Crystals that contain zirconium: product of resistivity and mean free path, elastic constant C44, basal-plane Drude plasma energy and maximum zone-centre phonon frequency without LO shift

For 8 crystals that contain zirconium, the product of resistivity and mean free path, elastic constant C44, basal-plane Drude plasma energy and maximum zone-centre phonon frequency without LO shift were calculated with r2SCAN in the unnamed code and are given in the table.

| crystal | resistivity × mean free path (×10⁻¹⁶ Ω m²) | C44 (GPa) | basal-plane Drude plasma energy (eV) | max. phonon at Γ, no LO shift (cm⁻¹) |
|---|---|---|---|---|
| ZrNbSi (P3m1) | 12.71 | 58 | 4.9 | 402 |
| ZrNbN (P3m1) | 25.95 | 95 | 2.8 | 506 |
| ZrNbSi2 (R-3m) | 14.72 | 100 | 4.0 | 373 |
| ZrWN (P3m1) | 13.10 | 109 | 4.8 | 548 |
| ZrTe (NiAs type) | 33.30 | 113 | 2.7 | 190 |
| ZrTiN2 (P4/mmm) | 6.41 | 143 | 7.8 | 571 |
| ZrHf2CN2 (P-3m1) | 8.92 | 197 | 7.5 | 619 |
| Zr2TaC2N (P-3m1) | 11.94 | 209 | 6.1 | 636 |

A tendency is seen for the maximum zone-centre phonon frequency without LO shift to be higher in crystals whose elastic constant C44 is higher. This does not hold for ZrTe and ZrNbN. The elastic constant C44 of ZrTe is higher, 113 GPa against 95 GPa, while its maximum zone-centre phonon frequency without LO shift is lower, 190 cm⁻¹ against 506 cm⁻¹. The highest elastic constant C44 in the table is found for Zr2TaC2N (209 GPa), the lowest for ZrNbSi (58 GPa).